Below are the distance to the site's neighbours, change in volume per atom and density of states near the Fermi level of 12 point defects in crystals that contain zirconium. All values were calculated with PBEsol using VASP 6.6.1.

```
crystal	crystal structure	defect	mean distance to neighbours (Å)	change in volume (%)	DOS within 0.4 eV of the Fermi level (states/eV per atom)
ZrTi2	P6/mmm	8.33% Y	3.1031	0.810	1.13
Zr3Ag	P4/mmm	16.7% Sc, −1% biaxial strain in the (001) plane	3.0717	0.611	1.30
Zr5Ge3	P6_3/mcm	16.7% Sn	2.9964	2.478	0.53
ZrNi2	cubic Laves	12.5% Sc	2.8748	-0.314	0.96
ZrSn3Te8	R-3m	12.5% As	2.7194	-2.581	0.61
ZrHf5N6	P2/m	As-doped, cell of 24 atoms	2.4771	5.623	0.30
ZrCo2	cubic Laves	Fe-doped, cell of 24 atoms	2.3900	0.234	1.25
Zr3VC4	Pm-3m	Mo-doped, cell of 32 atoms	2.2922	0.305	0.38
ZrHf2TiN4	Cmmm	12.5% O	2.2871	0.122	0.37
Zr3Hf5N8	P2/m	6.25% C	2.2508	0.521	0.28
ZrCo2Si2	I4/mmm	25% Fe	2.2121	0.543	0.61
ZrWN2	P-6	11.1% Hf	2.1015	-0.148	0.16
```

- With 1.30 states/eV per atom, Zr3Ag with 16.7% Sc has the highest density of states near the Fermi level listed, while ZrWN2 with 11.1% Hf has the lowest at 0.16 states/eV per atom.
- The table shows a tendency for a higher density of states near the Fermi level to go along with a larger distance to the site's neighbours.
- Against the tendency, ZrCo2Si2 with 25% Fe has a higher density of states near the Fermi level than As-doped ZrHf5N6 (0.61 states/eV per atom against 0.30 states/eV per atom) and still a distance to the site's neighbours that is smaller, 2.2121 Å against 2.4771 Å.